### Calculated change in volume per atom and distance to the site's neighbours for point defects in crystals that contain zirconium

The 11 point defects in crystals that contain zirconium in the table below are compared by their change in volume per atom and distance to the site's neighbours. Every entry is a calculated value, obtained with MACE-MPA-0 as implemented in MACE 0.3.16.

| crystal | crystal structure | defect | change in volume (%) | mean distance to neighbours (Å) |
|---|---|---|---|---|
| Zr4HfCN4 | R3m | 8.33% P | 2.692 | 2.48 |
| ZrNi2 | cubic Laves | 12.5% Ti | −1.197 | 2.87 |
| ZrTi2O | Cmmm | 12.5% W | −1.006 | 3.08 |
| Zr2N | P4_2/mnm | Hf-doped, cell of 24 atoms | −0.300 | 2.24 |
| ZrHf2N4 | R3m | 6.25% O | 0.435 | 2.23 |
| ZrHf2TiN4 | C2/m | S-doped, cell of 32 atoms | 2.523 | 2.44 |
| Zr2HfTi2N5 | C2/m | 25% Ta | −1.513 | 2.20 |
| Zr4CN3 | Cmmm | S-doped, cell of 32 atoms | 2.597 | 2.48 |
| ZrTa2C3 | C2/m | 12.5% W | −0.582 | 2.25 |
| ZrHfO4 | P-4m2 | 6.25% F | −0.405 | 2.17 |
| ZrSiO4 | I4_1/amd | Cr-doped, cell of 48 atoms | 0.929 | 1.76 |

Of all the entries, ZrTi2O with 12.5% W shows the largest distance to the site's neighbours and Cr-doped ZrSiO4 the smallest: 3.08 Å against 1.76 Å. The change in volume per atom does not appear to follow the distance to the site's neighbours in any recognisable way here. ZrHf2N4 with 6.25% O and Zr2HfTi2N5 with 25% Ta have nearly the same distance to the site's neighbours, 2.23 Å and 2.20 Å, but clearly different changes in volume per atom: 0.435 % and −1.513 %.